The table lists the formation energy, density and volume per atom of 8 crystals that contain sodium, calculated with PET-MAD-S 1.6 in UPET.

```
crystal,structure,formation energy (eV/atom),density (g/cm³),volume per atom (Å³)
NaCaLaI6,P312,-1.865,4.22,42.10
Na2Br3,R-3c,-1.335,3.37,28.18
NaZrAl4,Pm,-0.033,3.22,19.08
Na4MgTe2Cl2,I4/mmm,-1.424,3.22,25.38
Na6ZnSb2,C2/m,-0.359,2.98,27.63
Na2SrSiS4,P-42c,-1.406,2.35,25.62
Na6SeC,P-6m2,0.040,2.13,22.27
Na2HCl,R-3m,-1.150,1.85,18.50
```

Across the table, NaCaLaI6 is at the top end of the volume per atom range with 42.10 Å³, and Na2HCl is at the bottom end with 18.50 Å³. As a rule, the volume per atom rises as the density rises, although individual crystals deviate.

NaZrAl4 is an exception to this: its density is higher than that of Na2SrSiS4 (3.22 g/cm³ against 2.35 g/cm³), yet its volume per atom is smaller (19.08 Å³ against 25.62 Å³). The relation used here is density = 1.6605 × (mean atomic mass in u) / (volume per atom in Å³), with the density in g/cm³.